Computed minimum direct gaps of crystals of three elements

The table below lists minimum direct gaps for 15 crystals of three elements. These are calculated values, obtained with PBEsol using Elk. For the structures themselves, a relaxation with PBE was done first, and these calculations start from it. The mean atomic mass is listed for reference. It is fixed by the formula rather than computed.

| crystal | minimum direct gap (eV) | mean atomic mass (u) |
|---|---|---|
| GaAlN2 (P3m1) | 2.6 | 31 |
| SnSiO4 (Cmmm) | 1.7 | 35 |
| Sc5InN6 (P2/m) | 0.5 | 35 |
| ZrSiC2 (R3m) | 1.0 | 36 |
| KNbO3 (R3m) | 3.3 | 36 |
| Sc3InN4 (Pm-3m) | 0.7 | 38 |
| Si3PbC4 (P3m1) | 1.0 | 42 |
| Na3SI (Pm-3m) | 2.4 | 46 |
| MgHfO3 (cubic perovskite) | 1.1 | 50 |
| Al2SbP (R3m) | 0.3 | 52 |
| CsCaCl3 (cubic perovskite) | 5.4 | 56 |
| ZnPbCl6 (R-3) | 0.8 | 61 |
| Ga2AsP (P3m1) | 0.6 | 61 |
| GaInP2 (P-4m2) | 0.7 | 62 |
| Cs2ZrCl6 (Fm-3m) | 3.7 | 63 |

I could not see any consistent connection between the mean atomic masses and the minimum direct gaps in this set. Among the crystals, 3 contain chlorine. Their average minimum direct gap is 3.3 eV, against 1.3 eV for the rest of the table. Looking at the minimum direct gap, the range runs from 0.3 eV for Al2SbP up to 5.4 eV for CsCaCl3.